# Computed values: lattice parameter c and volume per atom of crystals of space group C2/m that contain oxygen

Quantum ESPRESSO 7.5 was used with PBE+D3(BJ) to calculate the lattice parameter c and volume per atom of 8 crystals of space group C2/m that contain oxygen. The table gives the results.

```
crystal   c (Å)  volume per atom (Å³)
LiO8      4.212                  10.4
MgZnH4O4  5.521                   8.0
CaMgH4O4  5.883                   9.3
MgCdH4O4  5.885                   9.0
Hg6Si2O7  6.140                  17.3
LiPH2O2   6.215                  12.1
BaBiO3    6.235                  16.8
HgBiO2    6.585                  19.4
```

Crystals with a larger lattice parameter c mostly have a larger volume per atom as well. Check MgCdH4O4 and LiO8 for yourself. MgCdH4O4 has the larger lattice parameter c (5.885 Å, against 4.212 Å for LiO8), yet its volume per atom (9.0 Å³) is smaller than that of LiO8 (10.4 Å³). The lattice parameter c ranges from 4.212 Å for LiO8 to 6.585 Å for HgBiO2.